The values in the table are computed ones: the density and basal-plane Drude plasma energy of 8 crystals of three elements, from r2SCAN runs in the unnamed plane-wave code.

| crystal | structure | density (g/cm³) | basal-plane Drude plasma energy (eV) |
|---|---|---|---|
| TaW2Mo | P4mm | 16.45 | 7.12 |
| HfWSi | I4mm | 12.96 | 3.61 |
| TiVGe | I4/mmm | 6.34 | 3.97 |
| TiNbGe | P3m1 | 6.77 | 4.47 |
| CaGaO | P4/nmm | 4.23 | 7.60 |
| NbVC | P3m1 | 6.90 | 2.70 |
| Zr2Hf2O | P4/mmm | 9.97 | 4.70 |
| Ru3WSi2 | P4/mmm | 11.49 | 6.59 |

Sorted from the highest density to the lowest density, the list starts with TaW2Mo at 16.45 g/cm³ and ends with CaGaO at 4.23 g/cm³. Taken side by side, the density and the basal-plane Drude plasma energy of these crystals scatter without a clear pattern. For the 3 crystals that contain tungsten, the density averages 13.63 g/cm³, compared with 6.84 g/cm³ for all the others.